Computed change in volume per atom, maximum gap near the Fermi level and distance to the site's neighbours across germanium-doped crystals

This table gives the change in volume per atom, maximum gap near the Fermi level and distance to the site's neighbours of 16 germanium-doped crystals as calculated with HSE06 in the unnamed plane-wave code.

| crystal | crystal structure | defect | change in volume (%) | max. gap near the Fermi level (eV) | mean distance to neighbours (Å) |
|---|---|---|---|---|---|
| Si2CN4 | Aea2 | Ge-doped, cell of 28 atoms | -1.741 | 4.32 | 1.6405 |
| SiS2 | I-42d | Ge-doped, cell of 48 atoms | 0.568 | 4.12 | 2.2255 |
| ZnCu2SiS4 | Pmn2_1 | Ge-doped, cell of 32 atoms | 0.838 | 2.36 | 2.2315 |
| SiC | P3m1 | Ge-doped, cell of 70 atoms | 2.300 | 2.24 | 2.1778 |
| TiO2 | I4_1/amd | Ge-doped, cell of 30 atoms | 6.846 | 2.22 | 2.4838 |
| ZnS | P6_3mc | Ge-doped, cell of 36 atoms | 1.957 | 2.06 | 2.5806 |
| SnS2 | Fd-3m | Ge-doped, cell of 48 atoms | -1.091 | 2.02 | 2.4302 |
| BeS | zinc blende | Ge-doped, cell of 54 atoms | 0.998 | 1.31 | 2.2732 |
| Ga2TeSe2 | I4_1md | Ge-doped, cell of 40 atoms | 0.437 | 0.93 | 2.6101 |
| In2Ag2Se3S | C2 | Ge-doped, cell of 32 atoms | -0.460 | 0.70 | 2.4924 |
| La3Au3Bi4 | I-43d | Ge-doped, cell of 40 atoms | -0.773 | 0.67 | 2.6815 |
| In3AgP2Te2 | P-4m2 | Ge-doped, cell of 32 atoms | 0.524 | 0.63 | 2.6008 |
| GaAgTe2 | I-42d | Ge-doped, cell of 32 atoms | 0.888 | 0.53 | 2.7464 |
| CaCuAs | P6_3/mmc | Ge-doped, cell of 24 atoms | 0.679 | 0.30 | 2.4020 |
| Sr2ZnSb2 | Ibam | Ge-doped, cell of 30 atoms | -1.018 | 0.26 | 2.5541 |
| In2S3 | R-3c | Ge-doped, cell of 30 atoms | 4.073 | 0.20 | 2.7424 |

The maximum gap near the Fermi level and the distance to the site's neighbours move mostly in opposite directions: a larger maximum gap near the Fermi level usually goes with a smaller distance to the site's neighbours. The tendency does not hold for Ge-doped ZnS compared with Ge-doped CaCuAs. With 2.06 eV its maximum gap near the Fermi level is larger than the 0.30 eV of Ge-doped CaCuAs, while its distance to the site's neighbours of 2.5806 Å is larger than 2.4020 Å.

For the 4 crystals that contain silicon, the maximum gap near the Fermi level averages 3.26 eV. The others average 0.99 eV. No crystal here exceeds Ge-doped Si2CN4 in maximum gap near the Fermi level, which reaches 4.32 eV, and none falls below Ge-doped In2S3, which comes to 0.20 eV.